Calculations with LDA, performed in Quantum ESPRESSO, yield the elastic constant C12, minimum direct gap and longitudinal speed of sound of the 10 crystals of three elements listed below.

```
crystal          structure  C12 (GPa)  minimum direct gap (eV)  longitudinal speed of sound (km/s)
LiSbTe2               R-3m       21.4                     0.67                                3.42
MgPb2S3              P-3m1       45.0                     0.62                                4.18
Ca2PBr                R-3m       25.6                     1.51                                4.97
BaLiH3    cubic perovskite       17.4                     2.30                                5.08
TiPdGe        half-Heusler      138.1                     1.55                                5.61
MgBe2As2             P-3m1       46.1                     2.49                                6.03
TaAgO3    cubic perovskite      113.8                     2.18                                6.26
Ga2BP3                P3m1       57.2                     0.96                                7.01
MgBe2P2              P-3m1       49.5                     2.73                                8.47
MgBe2N2              P-3m1       76.6                     5.50                               11.91
```

Crystals with a higher longitudinal speed of sound tend to have a larger minimum direct gap as well. Of Ga2BP3 and BaLiH3, it is Ga2BP3 that has the higher longitudinal speed of sound (7.01 km/s, against 5.08 km/s for BaLiH3). Its minimum direct gap, however, is smaller: 0.96 eV against 2.30 eV. In the series MgBe2N2 11.91 km/s, MgBe2P2 8.47 km/s, MgBe2As2 6.03 km/s, a single element is replaced by the next one down its group, and the longitudinal speed of sound falls at each step. With respect to the longitudinal speed of sound, the extremes are MgBe2N2 at 11.91 km/s and LiSbTe2 at 3.42 km/s. Averaged over the 3 crystals that contain beryllium, the longitudinal speed of sound is 8.80 km/s, compared with 5.22 km/s for the others.